**Maximum zone-centre phonon frequency without LO shift and density of crystals of two elements from calculation**

Using UPET, we computed the maximum zone-centre phonon frequency without LO shift and density of 16 crystals of two elements at the PET-OMAD-S level. The results are listed in the table. The mean atomic mass is included for reference and is fixed by the formula, independent of the calculations.

| crystal | max. phonon at Γ, no LO shift (cm⁻¹) | density (g/cm³) | mean atomic mass (u) |
|---|---|---|---|
| PtRu (P4/mmm) | 205.9 | 17.42 | 148 |
| CuIr (R-3m) | 250.9 | 16.42 | 128 |
| Ge2Pb (P3m1) | 264.7 | 6.95 | 117 |
| Nb3W (Pmma) | 236.6 | 11.27 | 116 |
| LuN (rock salt) | 335.4 | 12.37 | 94 |
| SbAs3 (Pm) | 210.9 | 6.23 | 87 |
| HfTi3 (P4/mmm) | 209.8 | 7.47 | 81 |
| NbGe2 (Cmcm) | 251.2 | 8.12 | 79 |
| AgF (rock salt) | 200.0 | 7.24 | 63 |
| MoN (WC type) | 485.6 | 9.23 | 55 |
| MoSi2 (P6_222) | 402.9 | 6.37 | 51 |
| Ga4Cl7 (R-3m) | 377.8 | 3.05 | 48 |
| B6Bi (R-3m) | 966.9 | 6.14 | 39 |
| Si9Ge (Imm2) | 499.6 | 2.67 | 33 |
| ScN (rock salt) | 339.7 | 4.40 | 29 |
| SiC (R-3m) | 951.3 | 3.06 | 20 |

Among the crystals considered, B6Bi has the highest maximum zone-centre phonon frequency without LO shift (966.9 cm⁻¹), whereas AgF has the lowest maximum zone-centre phonon frequency without LO shift (200.0 cm⁻¹). A higher mean atomic mass is, for most of the crystals, accompanied by a lower maximum zone-centre phonon frequency without LO shift.

For Ge2Pb and AgF the trend is reversed: Ge2Pb has the higher mean atomic mass of the two (117 u against 63 u), while its maximum zone-centre phonon frequency without LO shift is higher (264.7 cm⁻¹ against 200.0 cm⁻¹). The mean maximum zone-centre phonon frequency without LO shift is 617.9 cm⁻¹ among the 3 crystals that contain silicon and 333.5 cm⁻¹ among the remaining ones.